# Crystals of four elements and their calculated maximum atomic spin moments

Table 1 gives calculated values of maximum atomic spin moments for 12 crystals of four elements. The calculations used revPBE and were run in SIESTA. The geometries used here come from an earlier relaxation with LDA. The column of mean atomic masses is derived from the formulas, not from the calculations.

| crystal | mean atomic mass (u) | max. spin moment of an atom (μB) |
|---|---|---|
| Ca2TiMnO6 (P4/mmm) | 28 | 2.5 |
| HfNbV2O8 (P2/m) | 42 | 1.3 |
| Fe2CoNiB2 (Fmm2) | 42 | 1.8 |
| TiMnIn2O6 (P-6m2) | 43 | 3.5 |
| HfTiFe2O6 (R3) | 43 | 3.4 |
| La2TiFeO6 (P4/mmm) | 48 | 1.8 |
| Ba2LaFe3O9 (P-3m1) | 48 | 2.9 |
| Ba2LaRu3O9 (P-3m1) | 57 | 1.0 |
| FeCoRuSi (F-43m) | 61 | 2.9 |
| Cs2Co3SN2 (P6/mmm) | 63 | 1.8 |
| Fe3CoNiPt (P3m1) | 80 | 2.6 |
| FeCoIrSi (F-43m) | 84 | 2.8 |

The table shows no clear relation between the maximum atomic spin moment and the mean atomic mass. TiMnIn2O6 shows the largest maximum atomic spin moment in the table, with 3.5 μB. Ba2LaRu3O9 lies at the other end, with 1.0 μB.